### Crystals that contain tin, calculated shear moduli

Calculated values (PET-OMat-S, UPET 0.3.1) of the shear moduli for 8 crystals that contain tin follow. Unlike the other columns, the mean atomic mass needs no calculation beyond the formula.

| crystal | shear modulus (GPa) | mean atomic mass (u) |
|---|---|---|
| Ag12Sn3Sb (Fmm2) | 17 | 110.77 |
| SiGeSn2 (Imm2) | 31 | 84.53 |
| SnS (rock salt) | 24 | 75.38 |
| AlCu12Sn3 (P-6m2) | 42 | 71.60 |
| SiSnC (C2/m) | 67 | 52.94 |
| Si3Sn (Cmcm) | 44 | 50.74 |
| Si5Sn2C (Cmm2) | 43 | 48.73 |
| MgSnN2 (P3m1) | 59 | 42.76 |

The highest shear modulus in the table belongs to SiSnC (67 GPa), the lowest to Ag12Sn3Sb (17 GPa). Where the shear modulus is higher, the mean atomic mass is mostly lower. An exception: SiSnC, with shear modulus 67 GPa, has a mean atomic mass of 52.94 u, while Si5Sn2C, with shear modulus 43 GPa, has 48.73 u. So SiSnC has the higher shear modulus, but its mean atomic mass is higher.